This table summarizes density of states near the Fermi level and mean nearest-neighbour distance of 9 films with (100) faces, as computed at the PBEsol level with Quantum ESPRESSO.

```
crystal        crystal structure                    film  DOS within 0.2 eV of the Fermi level (states/eV per atom)  mean nearest-neighbour distance (Å)
TiMoN(100)                 I-4m2                   8.4 Å                                                       0.73                                 2.03
NaNiO2(100)                 C2/m                   7.5 Å                                                       0.37                                 1.94
Hf4CN2(100)                I-4m2                   9.0 Å                                                       0.45                                 2.19
HfCo2Si2(100)             I4/mmm                   7.4 Å                                                       0.95                                 2.31
CoReB(100)                     –  8 Å, Co at the surface                                                       0.84                                 2.12
CrO2(100)               P4_2/mnm                   4.4 Å                                                       0.35                                 1.78
LaMnSi(100)               P4/nmm                   6.0 Å                                                       0.97                                 2.51
NbGeSb(100)               P4/nmm                   5.5 Å                                                       0.93                                 2.72
Nb3CN2(100)                 C2/m                   4.7 Å                                                       0.53                                 2.09
```

Where the density of states near the Fermi level is higher, the mean nearest-neighbour distance is usually larger too. An exception is TiMoN(100), whose density of states near the Fermi level of 0.73 states/eV per atom exceeds that of Hf4CN2(100) (0.45 states/eV per atom), yet whose mean nearest-neighbour distance (2.03 Å) is smaller than that of Hf4CN2(100) (2.19 Å). With 2.72 Å, the mean nearest-neighbour distance of NbGeSb(100) is the largest in the set. At the other end, CrO2(100) has 1.78 Å.